## Results for sheets that contain sulfur: mean nearest-neighbour distance and effective electron mass

For 10 sheets that contain sulfur, the mean nearest-neighbour distance and effective electron mass were calculated with PBE+D3(BJ) using Quantum ESPRESSO, and the table gives the results.

```
crystal           form  mean nearest-neighbour distance (Å)  electron mass (mₑ)
CaBiS2F   single layer                                2.504                0.11
As2S3     single layer                                2.285                1.50
Bi2Te2S       2 layers                                3.007                0.08
SnSeS         2 layers                                2.644                0.34
BiSbTe2S  single layer                                2.962                0.10
GaInS2    single layer                                2.443                0.22
BiSbS3        2 layers                                2.668                0.16
In2SeS        3 layers                                2.596                0.17
SnS2      single layer                                2.585                0.38
Sb2S3         3 layers                                2.708                0.15
```

At 3.007 Å, the mean nearest-neighbour distance of Bi2Te2S is the largest in the set, and at 2.285 Å, that of As2S3 is the smallest. In most pairs, the crystal with the larger mean nearest-neighbour distance has the smaller effective electron mass. The tendency fails for SnSeS and CaBiS2F. Although SnSeS has the larger mean nearest-neighbour distance, 2.644 Å against 2.504 Å, its effective electron mass of 0.34 mₑ is larger than the 0.11 mₑ of CaBiS2F.